**Computed formation energy, effective hole mass and mean nearest-neighbour distance of some crystals of space group Cm**

The table collects calculated formation energy, effective hole mass and mean nearest-neighbour distance for 20 crystals of space group Cm. The method was r2SCAN, and the unnamed program. The calculations leave open whether each of these crystals can be made, and some of them have so far existed only on paper.

| crystal | formation energy (eV/atom) | hole mass (mₑ) | mean nearest-neighbour distance (Å) |
|---|---|---|---|
| TaVMoO8 | −2.4884 | 2.3 | 1.78 |
| Cs4GeSnICl11 | −1.6767 | 1.4 | 2.69 |
| LaScTa2S8 | −1.4808 | 3.5 | 2.41 |
| Mg4Te3S | −1.1728 | 0.6 | 2.63 |
| Mg2Cd2Te3S | −0.9084 | 0.4 | 2.66 |
| YGa3N4 | −0.7648 | 1.6 | 1.98 |
| Zn3HgSe4 | −0.6746 | 0.3 | 2.48 |
| Al2GaAsP2 | −0.6314 | 0.3 | 2.38 |
| CdCu2SiSeS3 | −0.6088 | 0.5 | 2.25 |
| Zn3Al3Sb2AsSe3 | −0.5967 | 0.3 | 2.48 |
| Al3Ga2InP6 | −0.5896 | 0.4 | 2.38 |
| Al5GaAs3P2N | −0.5851 | 0.3 | 2.23 |
| AlGa5As2P4 | −0.5284 | 0.2 | 2.37 |
| AlGa2In3N6 | −0.4692 | 0.4 | 1.99 |
| Ga3InN4 | −0.4595 | 0.4 | 1.97 |
| AlGa2InSbAs3 | −0.4040 | 0.1 | 2.50 |
| Cu2HgSiSe3S | −0.3915 | 0.3 | 2.30 |
| AlGa2Cd3Sb3Te3 | −0.3698 | 0.1 | 2.70 |
| Al2GaBSb2As2 | −0.1634 | 0.1 | 2.34 |
| SiGe11 | 0.0069 | 0.1 | 2.44 |

Crystals with a higher formation energy mostly have a smaller effective hole mass. Compare AlGa2In3N6 with Zn3HgSe4. The formation energy of AlGa2In3N6 is −0.4692 eV/atom, that of Zn3HgSe4 −0.6746 eV/atom, and yet the effective hole mass of AlGa2In3N6 (0.4 mₑ) is larger than that of Zn3HgSe4 (0.3 mₑ).